**Calculated minimum direct gap, electron affinity and ionisation energy for films with (001) faces**

This table covers 9 films with (001) faces. It shows minimum direct gap, electron affinity and ionisation energy. These were computed with HSE06@PBE, using GPAW 26.7.0. Geometry: relaxed with r2SCAN before the calculations shown here.

```
crystal,crystal structure,film,minimum direct gap (eV),electron affinity (eV),ionisation energy (eV)
YN(001),rock salt,7.4 Å,1.49,2.401,3.9
BaO(001),rock salt,13.7 Å,3.39,0.921,4.3
HfO2(001),P4_2/mnm,4.8 Å,4.11,1.858,6.0
MgSe(001),rock salt,5.4 Å,3.47,2.778,6.1
Ag2CO3(001),P2_1/m,4.9 Å,3.30,3.957,6.9
SiO2(001),C2/c,10.3 Å,3.97,4.091,8.1
MgGeO3(001),Pnma,9.9 Å,3.60,4.532,8.1
TaInO4(001),P2/c,5.2 Å,4.51,3.631,8.1
CsReO4(001),I4_1/amd,7.3 Å,6.04,2.444,8.4
```

The minimum direct gap ranges from 1.49 eV for YN(001) to 6.04 eV for CsReO4(001). There is a tendency here. A larger minimum direct gap mostly means a higher ionisation energy. Compare HfO2(001) with Ag2CO3(001). HfO2(001) has the larger minimum direct gap: 4.11 eV against 3.30 eV. Its ionisation energy is lower, though: 6.0 eV against 6.9 eV.